Below are the formation energy and band gap of 21 crystals that contain selenium. They come from r2SCAN calculations in GPAW. Mean atomic masses are taken from the formula alone. Some of these crystals exist only on paper. The calculations do not show whether all of them can be made.

| crystal | structure | mean atomic mass (u) | formation energy (eV/atom) | band gap (eV) |
|---|---|---|---|---|
| Zn6TeSeS4 | P3m1 | 61 | -0.861 | 0.75 |
| PdSeS | P2_13 | 72 | -0.265 | 0.00 |
| Mg5PbTe2Se4 | Cm | 75 | -1.134 | 2.17 |
| ScRhSe | half-Heusler | 76 | -1.178 | 0.00 |
| ZrTiSe4 | C2/m | 76 | -1.260 | 0.27 |
| Ge4TeSe2S | P4/mmm | 76 | -0.079 | 0.00 |
| BeCu2GeTe2Se2 | C2 | 78 | -0.315 | 0.16 |
| HfTi3Se8 | C2/m | 79 | -1.226 | 0.00 |
| Ge6Te2Se3S | C2/m | 80 | -0.074 | 0.00 |
| YSe | zinc blende | 84 | -1.614 | 0.00 |
| PdAsSe | P2_13 | 87 | -0.383 | 0.00 |
| CdCu2SiTe3Se | Cm | 91 | -0.289 | 0.66 |
| GeSn3Se4 | Imma | 93 | -0.326 | 0.56 |
| InAgSe2 | Pmn2_1 | 95 | -0.463 | 0.00 |
| HfSn3Se8 | I-42m | 97 | -0.485 | 0.00 |
| Cd7Te3Se3S | Cm | 103 | -0.528 | 0.00 |
| Cd6Te5Se | P2/m | 116 | -0.425 | 0.00 |
| Sn2Pb3Se3S2 | Cm | 116 | -0.565 | 0.36 |
| SnPbSe2 | P4/mmm | 121 | -0.533 | 0.00 |
| Pb2SeS | Pmn2_1 | 131 | -0.670 | 0.64 |
| Hg3SnTe2Se2 | Pmmm | 142 | -0.187 | 0.00 |

The formation energy does not follow the band gap in any clear way here. The formation energy ranges from -1.614 eV/atom for YSe to -0.074 eV/atom for Ge6Te2Se3S.